Below, the density and mean nearest-neighbour distance are listed for 13 crystals of space group Cm. These values were obtained from calculations with PBEsol in Quantum ESPRESSO. Unlike the other columns, the mean atomic mass follows from the formula and not from the calculations.

| crystal | density (g/cm³) | mean nearest-neighbour distance (Å) | mean atomic mass (u) |
|---|---|---|---|
| Cs2IBrO6 | 4.81 | 2.040 | 56.9 |
| YSc2Al3N6 | 4.59 | 2.091 | 28.7 |
| Al2GaPN2 | 3.78 | 1.983 | 30.4 |
| AlInAuAs3 | 6.27 | 2.494 | 93.9 |
| ZnCdTeSe | 5.71 | 2.552 | 96.1 |
| Ta3NbO5 | 11.44 | 2.105 | 79.5 |
| Y3Al2InN6 | 5.04 | 2.060 | 43.3 |
| Al2GaB3N6 | 4.00 | 1.642 | 20.0 |
| KYCd2Cl8 | 3.25 | 2.599 | 53.0 |
| AlIn4As3P2 | 4.97 | 2.511 | 77.3 |
| HfNbN2 | 11.36 | 2.198 | 74.9 |
| Y2Sc3AlN6 | 4.95 | 2.174 | 35.3 |
| MgVSbO6 | 4.63 | 1.842 | 32.6 |

The mean nearest-neighbour distance and the mean atomic mass broadly rise together: the crystals with a larger mean nearest-neighbour distance mostly have a higher mean atomic mass. This does not hold for KYCd2Cl8 and Ta3NbO5. The mean nearest-neighbour distance of KYCd2Cl8 is larger (2.599 Å against 2.105 Å), but its mean atomic mass is lower, at 53.0 u against 79.5 u. Of all crystals listed, KYCd2Cl8 has the largest mean nearest-neighbour distance, at 2.599 Å, and Al2GaB3N6 the smallest, at 1.642 Å. It cannot be concluded from these calculations that all of the crystals can be made. Some of them have so far existed only on paper.